### Point defects in crystals that contain oxygen and their calculated maximum atomic spin moment, change in volume per atom and maximum gap near the Fermi level

We consider 12 point defects in crystals that contain oxygen. Their maximum atomic spin moment, change in volume per atom and maximum gap near the Fermi level, given in the table, are results of PBE calculations carried out in VASP 6.6.1.

| crystal | crystal structure | defect | max. spin moment of an atom (μB) | change in volume (%) | max. gap near the Fermi level (eV) |
|---|---|---|---|---|---|
| ScSbO4 | Cmmm | Mn-doped, cell of 24 atoms | 3.6 | −1.2 | 0.29 |
| Ti3MnO8 | P6_3mc | V-doped, cell of 24 atoms | 2.9 | −0.6 | 1.18 |
| MgZnW2O8 | P2 | Ta-doped, cell of 24 atoms | 0.1 | 0.9 | 3.05 |
| MgZnSi2O6 | R3 | 7.14% Ga | 0.1 | 1.0 | 4.12 |
| HfZn2SnO6 | R3 | 12.5% Ag | 0.4 | 1.2 | 1.75 |
| MgZnO2 | Cm | 16.7% N | 0.5 | 1.7 | 0.85 |
| Si3SnO8 | P2/m | 12.5% N | 0.6 | 1.7 | 1.97 |
| ScTaSi2O8 | I-4m2 | 25% Al | 0.1 | 1.9 | 3.37 |
| Y2Si2O7 | C2/m | 16.7% Ga | 0.3 | 2.5 | 4.67 |
| TiSnPb2O6 | I4mm | 8.33% F | 0.3 | 3.8 | 1.26 |
| CsAlO2 | Fd-3m | Hg-doped, cell of 32 atoms | 0.2 | 4.4 | 2.79 |
| Sc2O3 | R-3c | 25% Pb | 0.2 | 8.5 | 2.79 |

In most cases, the crystals whose maximum atomic spin moment is larger are those whose maximum gap near the Fermi level is smaller. The tendency does not hold in every case. Compare Y2Si2O7 with 16.7% Ga and Ta-doped MgZnW2O8: the former has the larger maximum atomic spin moment (0.3 μB against 0.1 μB), but its maximum gap near the Fermi level is larger (4.67 eV against 3.05 eV).